Crystals of three elements, calculated effective electron mass and band gap

For 9 crystals of three elements we have calculated the effective electron mass and band gap with LDA, and the runs were done in VASP. The results are tabulated below. These runs used structures relaxed previously with PBEsol.

| crystal | structure | electron mass (mₑ) | band gap (eV) |
|---|---|---|---|
| Cd5Te4Se | I-4 | 0.04 | 0.495 |
| Ga4InP5 | R3m | 0.10 | 1.012 |
| ThCdSe3 | Cmcm | 0.19 | 0.728 |
| ScInN2 | Fd-3m | 0.29 | 1.609 |
| Y3AlO6 | R3 | 0.55 | 4.524 |
| MgHfF6 | R-3 | 0.61 | 7.290 |
| La2Ti2O7 | Fd-3m | 0.88 | 2.822 |
| La2Zr2O7 | Fd-3m | 0.97 | 3.850 |
| ZrHfO4 | Pnc2 | 1.22 | 4.363 |

Effective electron mass runs from 0.04 mₑ for Cd5Te4Se up to 1.22 mₑ for ZrHfO4. On the whole, crystals with a larger band gap also have a larger effective electron mass. The tendency is not without exceptions. Compare Y3AlO6 and La2Ti2O7. Although Y3AlO6 has the larger band gap (4.524 eV, with 2.822 eV for La2Ti2O7), its effective electron mass is smaller, at 0.55 mₑ against 0.88 mₑ. Taking only the 4 crystals that contain oxygen gives a mean effective electron mass of 0.91 mₑ. The rest of the table gives 0.25 mₑ.